# Volume per atom, density and formation energy across crystals of space group I4/m

Here we have 9 crystals of space group I4/m, and the table gives their volume per atom, density and formation energy as we calculate them with PBE in VASP 6.6.1. Unlike the other columns, the mean atomic mass follows from the formula rather than from the calculations.

```
crystal     volume per atom (Å³)  density (g/cm³)  mean atomic mass (u)  formation energy (eV/atom)
La2SnPbSe6                29.889            5.986                107.76                      -0.948
Nb5As4                    18.895            7.462                 84.91                      -0.629
CaWPb2O6                  14.508            8.405                 73.43                      -1.985
Sr2PtWO6                  13.980            7.723                 65.02                      -2.143
Zr5CN4                    12.327            7.061                 52.42                      -1.626
WTeO6                     13.500            6.264                 50.93                      -1.444
NiRu4Si10                 14.249            5.779                 49.59                      -0.393
Ca4ZnO5                   13.371            3.796                 30.57                      -2.600
VO2                       12.184            3.768                 27.65                      -2.333
```

La2SnPbSe6 has the largest volume per atom in the table, 29.889 Å³, and VO2 has the smallest, 12.184 Å³. When the volume per atom goes up, the mean atomic mass mostly goes up with it. One exception shows up with NiRu4Si10 and Zr5CN4: NiRu4Si10 has the larger volume per atom (14.249 Å³ against 12.327 Å³), and still its mean atomic mass is lower, 49.59 u against 52.42 u. If we split the table, the 5 crystals that contain oxygen average 13.509 Å³ in volume per atom, while the rest average 18.840 Å³.